# Table of density of states near the Fermi level, work function and maximum atomic spin moment for films with (110) faces

Here we collect the density of states near the Fermi level, work function and maximum atomic spin moment of 8 films with (110) faces. The values come from calculations with r2SCAN, run in the unnamed plane-wave code. Before these calculations, the structures were relaxed with a different method, PBE.

| crystal | crystal structure | film | DOS within 0.2 eV of the Fermi level (states/eV per atom) | work function (eV) | max. spin moment of an atom (μB) |
|---|---|---|---|---|---|
| Fe2NiRu(110) | P4/mmm | 8.4 Å | 0.694 | 4.784 | 3.275 |
| Fe5Ni4Pt(110) | Pmmm | 6.3 Å | 0.809 | 4.885 | 3.218 |
| FeCo(110) | – | 10 Å, Fe at the surface | 0.406 | 4.901 | 3.163 |
| FeCo2Pt(110) | – | 8 Å, Pt at the surface | 0.703 | 5.283 | 3.046 |
| CoAu(110) | P4/mmm | 5.9 Å | 0.657 | 4.913 | 2.081 |
| Co(110) | – | 8 Å, Co at the surface | 0.937 | 4.539 | 2.054 |
| Co2Cu(110) | – | 8 Å, Cu at the surface | 0.817 | 4.422 | 1.925 |
| Ni2PdPt(110) | Pmmm | 6.5 Å | 0.737 | 4.831 | 1.209 |

The work function ranges from 4.422 eV for Co2Cu(110) to 5.283 eV for FeCo2Pt(110). The density of states near the Fermi level tends to fall as the work function rises. When the work function is larger, the density of states near the Fermi level is mostly lower.

Fe5Ni4Pt(110) and Fe2NiRu(110) go against this trend. Fe5Ni4Pt(110) has the larger work function of the two, 4.885 eV against 4.784 eV. Yet its density of states near the Fermi level is higher: 0.809 states/eV per atom against 0.694 states/eV per atom. FeCo2Pt(110) and FeCo(110) also break the trend. FeCo2Pt(110) has the larger work function, 5.283 eV compared with 4.901 eV. But its density of states near the Fermi level, 0.703 states/eV per atom, is higher than the 0.406 states/eV per atom of FeCo(110). Compare Fe5Ni4Pt(110) and FeCo(110). Their work function is almost equal, at 4.885 eV and 4.901 eV. Their density of states near the Fermi level differs, at 0.809 states/eV per atom and 0.406 states/eV per atom. The 3 crystals that contain platinum have a mean work function of 5.000 eV. The others have a mean of 4.712 eV.